Elastic constant C44, elastic constant C13 and formation energy in crystals of two elements

This table holds elastic constant C44, elastic constant C13 and formation energy of 7 crystals of two elements. Each value is a PBEsol result from VASP.

```
crystal           C44 (GPa)  C13 (GPa)  formation energy (eV/atom)
Si7C (P3m1)              53      49.09                       0.234
BeSe (wurtzite)          44      31.73                      −0.796
Ga2Te5 (I4/m)            18       9.68                      −0.212
MnSe (NiAs type)         39      21.47                      −0.281
CuAg (P3m1)              34      91.78                       0.102
SrAl2 (P6/mmm)           40      31.84                      −0.202
NiPt (P4/mmm)           137     199.41                      −0.090
```

0.234 eV/atom for Si7C is the highest formation energy listed. The lowest is −0.796 eV/atom, for BeSe. The table shows a tendency: a higher formation energy goes mostly with a higher elastic constant C13.

Si7C and NiPt go against this. Si7C has the higher formation energy (0.234 eV/atom against −0.090 eV/atom), yet its elastic constant C13 is lower: 49.09 GPa against 199.41 GPa. The same break shows for Ga2Te5 against BeSe. With the higher formation energy, −0.212 eV/atom against −0.796 eV/atom, Ga2Te5 still has an elastic constant C13 that is lower, 9.68 GPa against 31.73 GPa.